**Calculated maximum atomic spin moment and density of crystals that contain cadmium**

Calculations with HSE06 in the unnamed plane-wave code give the maximum atomic spin moment and density of the 9 crystals that contain cadmium listed in the table below. The mean atomic mass needs no calculation of this kind, since the formula determines it.

| crystal | structure | max. spin moment of an atom (μB) | mean atomic mass (u) | density (g/cm³) |
|---|---|---|---|---|
| MnCd2Re5Ge4 | Cmmm | 4.14 | 125.11 | 11.60 |
| Mn3Cd2Re3Ge4 | Cmmm | 3.97 | 103.23 | 9.54 |
| Mn2CdReGe2 | Cccm | 4.18 | 92.29 | 8.27 |
| La2MnCdO6 | R-3 | 2.76 | 54.12 | 6.99 |
| MnAlCdAgO4 | I-4 | 4.28 | 45.77 | 5.56 |
| MnCd4Te4Se | R3m | 4.67 | 109.39 | 5.42 |
| MnCd3Te4 | P-43m | 4.65 | 112.82 | 5.41 |
| MnCdTe2 | P-4m2 | 4.67 | 105.64 | 5.16 |
| Mn3CdTe4 | P-43m | 4.69 | 98.45 | 4.88 |

The largest maximum atomic spin moment in the table belongs to Mn3CdTe4 (4.69 μB), the smallest to La2MnCdO6 (2.76 μB). A higher density mostly goes together with a smaller maximum atomic spin moment in this table, although some crystals depart from this. Exceptions exist, and MnCd2Re5Ge4 and La2MnCdO6 provide one. Although MnCd2Re5Ge4 has the higher density of the two, 11.60 g/cm³ against 6.99 g/cm³, its maximum atomic spin moment of 4.14 μB is larger than that of La2MnCdO6, 2.76 μB.